# Crystals that contain nickel: net spin moment per atom and volume per atom

For 11 crystals that contain nickel, the net spin moment per atom and volume per atom were calculated with PBE in VASP and are given in the table.

```
crystal               net moment per atom (μB)  volume per atom (Å³)
VGaNi4 (P6_3mc)                            0.3                 12.01
Ba2MnNiO6 (P4/mmm)                         0.4                 12.51
Ti2Nb2Co5Ni (P4/mmm)                       0.4                 13.24
Ca5CdNi2 (I4/mcm)                          0.0                 27.49
V6Ga16Ni7 (Fm-3m)                          0.3                 14.19
MnFeNi3Pd3 (P4mm)                          1.2                 13.11
Mg2NiAgSb2 (I-4c2)                         0.0                 20.63
LiNiSi4 (I4/mcm)                           0.0                 13.28
Fe2NiPt (Cmmm)                             1.6                 12.77
Mn6Ni16Ge7 (Fm-3m)                         0.8                 12.52
La11Ni4Hg9 (Cmmm)                          0.0                 26.68
```

As a rule, a larger net spin moment per atom goes with a smaller volume per atom, though not in every case. MnFeNi3Pd3 goes against this: its net spin moment per atom is larger than that of VGaNi4 (1.2 μB against 0.3 μB), yet its volume per atom is larger (13.11 Å³ against 12.01 Å³). Of all entries, Ca5CdNi2 has the largest volume per atom, at 27.49 Å³, and VGaNi4 the smallest, at 12.01 Å³.